For 13 crystals that contain scandium, effective hole mass, minimum direct gap and effective electron mass were calculated with LDA using CP2K. The results are given below. The geometries are those obtained from an earlier relaxation with PBEsol.

```
crystal	structure	hole mass (mₑ)	minimum direct gap (eV)	electron mass (mₑ)
Sc3Al2InN6	C2/m	0.29	0.72	0.25
YScAl2N4	Pmm2	0.42	0.79	0.33
Sc4InN5	Immm	0.47	0.69	0.29
Sc5AlGaN7	Cm	0.47	1.01	0.30
Sc3InN4	I4/mmm	0.48	0.57	0.27
YSc2Al3N6	Cm	0.51	1.20	0.33
ScAlInN3	Imm2	0.52	2.02	0.52
YSc2In3N6	Cm	0.56	1.41	0.20
Sc2Al2InN5	C2/m	0.59	1.91	0.55
YSc2Ga3N6	Cm	0.72	1.45	0.51
ScAlGa2In2N6	Cm	1.15	1.47	0.20
NaSc2AgO4	C2/m	1.86	2.82	0.49
Sc2AlBiO6	R3	3.28	2.49	0.90
```

The data show a tendency for a larger effective hole mass to go with a larger minimum direct gap. The tendency does not hold for Sc3InN4 compared with YScAl2N4. Although the effective hole mass of Sc3InN4 is larger (0.48 mₑ against 0.42 mₑ), its minimum direct gap, 0.57 eV, is smaller than the 0.79 eV of YScAl2N4.